Here we look at 13 films that contain arsenic. Their ionisation energy, minimum direct gap and electron affinity were calculated with LDA, using CP2K 2026.2, and are given in the table. The geometries were relaxed first, using PBEsol, and then kept fixed for these calculations.

```
crystal          crystal structure    film  ionisation energy (eV)  minimum direct gap (eV)  electron affinity (eV)
GaAs(10-10)               wurtzite   3.5 Å                   5.352                      1.9                    3.69
AlIn2As3(100)                 Imm2   4.2 Å                   5.348                      1.7                    3.74
AlInSbAs(11-20)               P3m1   4.3 Å                   5.488                      1.7                    3.83
In2AsN(11-20)                  R3m   3.9 Å                   5.388                      1.5                    4.09
Ga5As4P(11-20)                 R3m   7.9 Å                   5.083                      1.3                    4.13
GaBAs2(11-20)                  R3m   3.7 Å                   5.562                      1.4                    4.15
AlGaAsN(11-20)                P3m1   5.3 Å                   5.116                      1.1                    4.33
Al6As5P(010)                    Cm  12.0 Å                   5.448                      1.5                    4.44
Ga2InAsP2(010)                Imm2  18.0 Å                   5.115                      0.8                    4.59
InAs(110)              zinc blende   6.5 Å                   4.995                      0.8                    4.66
GaIn2As3(11-20)               P3m1   6.3 Å                   5.045                      0.7                    4.71
AlGaInAs3(010)                Imm2   6.2 Å                   5.077                      0.7                    4.88
AlGa2As3(11-20)               P3m1   6.0 Å                   5.181                      0.5                    4.97
```

Looking at the minimum direct gap, the two ends are GaAs(10-10) (1.9 eV) and AlGa2As3(11-20) (0.5 eV). Most of the time, the crystals whose minimum direct gap is larger are the ones whose electron affinity is smaller. Al6As5P(010) and Ga5As4P(11-20) depart from this pattern. The minimum direct gap is larger for Al6As5P(010) (1.5 eV) than for Ga5As4P(11-20) (1.3 eV), yet the electron affinity of Al6As5P(010), at 4.44 eV, is larger than the 4.13 eV found for Ga5As4P(11-20).